Table of degree of spin polarisation near the Fermi level, maximum atomic spin moment and density of states near the Fermi level for crystals that contain calcium

For 15 crystals that contain calcium we computed the degree of spin polarisation near the Fermi level, maximum atomic spin moment and density of states near the Fermi level with PBE in GPAW 26.7.0, and the results are collected in the table. Before these calculations, the structures had already been relaxed with PBEsol.

| crystal | degree of spin polarisation (%) | max. spin moment of an atom (μB) | DOS within 0.2 eV of the Fermi level (states/eV per atom) |
|---|---|---|---|
| Sr2CaFeO4 (Pmmm) | 28.04 | 2.860 | 0.2 |
| SrCaCr2O5 (Pmmm) | 90.23 | 2.104 | 0.7 |
| CaFePb2O4 (Pmmm) | 52.79 | 2.868 | 0.3 |
| CaMnFeBi2 (I-4m2) | 18.87 | 2.806 | 0.8 |
| SrCaCo2O5 (Pmmm) | 84.80 | 2.112 | 0.6 |
| CaMn2S3 (P-3m1) | 38.36 | 4.204 | 0.4 |
| CaZrMn4Si4 (C2/m) | 8.93 | 1.865 | 0.5 |
| Ca2FeNiO6 (P4/mmm) | 30.87 | 2.579 | 0.4 |
| CaFe2Sb2 (I4/mmm) | 35.17 | 1.833 | 1.0 |
| CaMnFeAs2 (I-4m2) | 41.08 | 2.089 | 0.6 |
| CaZrRu2O6 (R32) | 32.73 | 0.582 | 0.6 |
| CaHfMn4Si4 (C2/m) | 12.64 | 1.827 | 0.5 |
| CaMn2Se3 (P-3m1) | 21.35 | 4.244 | 0.2 |
| SrCaRu2O6 (I-42m) | 29.48 | 1.205 | 0.5 |
| SrCaMn2O5 (Pmmm) | 32.72 | 3.111 | 0.1 |

SrCaCr2O5 has the highest degree of spin polarisation near the Fermi level in the table, at 90.23 %, and CaZrMn4Si4 has the lowest degree of spin polarisation near the Fermi level, at 8.93 %. The degree of spin polarisation near the Fermi level does not follow the density of states near the Fermi level in any clear way across these crystals. For the 5 crystals that contain strontium, the degree of spin polarisation near the Fermi level averages 53.05 %, compared with 29.28 % for all the others.